For this screening we calculated the transverse speed of sound and shear modulus of 13 crystals that contain vanadium using MACE-MPA-0 as implemented in MACE, and the results are collected in the table.

| crystal | structure | transverse speed of sound (km/s) | shear modulus (GPa) |
|---|---|---|---|
| V6NiSi | P-4m2 | 3.5 | 80.5 |
| Ti3V2Ge3 | P6_3/mcm | 3.4 | 72.5 |
| V2Mo2Si5Ge3 | Amm2 | 4.6 | 136.5 |
| TiVC | P4/nmm | 5.1 | 139.8 |
| HfV2Co2 | I4/mmm | 2.0 | 35.5 |
| TiV7O16 | P1 | 3.8 | 61.7 |
| TaVSiC | R3m | 2.3 | 47.2 |
| VCo2Si6 | P-3m1 | 3.7 | 61.5 |
| Ta3Nb4VC8 | Cm | 2.9 | 79.7 |
| VSi3C4 | P3m1 | 5.4 | 103.9 |
| V2ZnAl5 | Cmmm | 4.0 | 70.5 |
| VMn2Tl | Heusler | 2.3 | 50.7 |
| Ta2Nb3VN6 | P3 | 2.9 | 82.2 |

The shear modulus spans from 35.5 GPa for HfV2Co2 up to 139.8 GPa for TiVC. Crystals with a higher transverse speed of sound mostly have a higher shear modulus as well, though the trend is not strict. Compare TiV7O16 with Ta2Nb3VN6: the transverse speed of sound is higher for TiV7O16 (3.8 km/s against 2.9 km/s), while the shear modulus is lower (61.7 GPa against 82.2 GPa).